Table of formation energy and net spin moment per atom for crystals that contain selenium

For 8 crystals that contain selenium, the formation energy and net spin moment per atom given here come from rev-vdW-DF2 calculations run in VASP 6.6.1. The mean atomic mass is not a calculated result but follows from the formula.

\begin{tabular}{lrrrr}
\hline
crystal & structure & formation energy (eV/atom) & mean atomic mass (u) & net moment per atom (μB) \\
\hline
FeNiSeS & Pmm2 & -0.407 & 56.4 & 0.0 \\
Ti2VMoSe8 & P2/m & -0.850 & 72.9 & 0.1 \\
ReWSe4 & P-6m2 & -0.309 & 114.3 & 0.1 \\
V4Te7Se & P3m1 & -0.343 & 98.0 & 0.3 \\
CrAsSe4 & P2/m & -0.250 & 73.8 & 0.3 \\
Fe2SeSO & P-6m2 & -0.541 & 47.7 & 0.9 \\
Mn2TeSeS2 & P2/m & -0.507 & 63.4 & 0.9 \\
Cr4Se3Cl4O & Pmm2 & -0.897 & 50.2 & 1.0 \\
\hline
\end{tabular}

The formation energy of CrAsSe4, -0.250 eV/atom, is the highest formation energy listed, while that of Cr4Se3Cl4O, -0.897 eV/atom, is the lowest formation energy. The formation energy tends to follow the mean atomic mass: a higher mean atomic mass usually comes with a higher formation energy. The tendency does not hold for Ti2VMoSe8 and FeNiSeS. With a higher mean atomic mass (72.9 u against 56.4 u), Ti2VMoSe8 still has a lower formation energy (-0.850 eV/atom against -0.407 eV/atom). With mean atomic masses of 72.9 u and 73.8 u, Ti2VMoSe8 and CrAsSe4 are almost alike in mean atomic mass, yet their formation energies differ clearly: -0.850 eV/atom against -0.250 eV/atom.